# Table of effective hole mass and effective electron mass, crystals of three elements

For 10 crystals of three elements, effective hole mass and effective electron mass were computed. The method was HLE17, and the program was VASP. The table shows the results. The crystal structures were relaxed beforehand with HSE06, a different method.

```
crystal    structure  hole mass (mₑ)  electron mass (mₑ)
ZnSiAs2        I-42d            0.20                 0.1
Pb2TeSe       P4/mmm            0.16                 0.2
InAgS2         I-42d            0.59                 0.2
HfPbN2        P4/nmm            0.37                 0.3
Sc3Ga5N8       I-4m2            1.73                 0.3
SbNO      I2_12_12_1            5.00                 0.7
TaNbO5            Cm            1.41                 0.8
Cs2PtCl6       Fm-3m            5.34                 1.5
ScAgS2         I-42d            1.65                 1.6
Zr3TiO8        I-42m            1.88                 3.4
```

Where the effective hole mass is larger, the effective electron mass is mostly larger too. SbNO and ScAgS2 break the trend. The effective hole mass is larger for SbNO (5.00 mₑ) than for ScAgS2 (1.65 mₑ). The effective electron mass is smaller for SbNO (0.7 mₑ) than for ScAgS2 (1.6 mₑ). 3 crystals contain oxygen. Their mean effective electron mass is 1.6 mₑ. For the others it is 0.6 mₑ.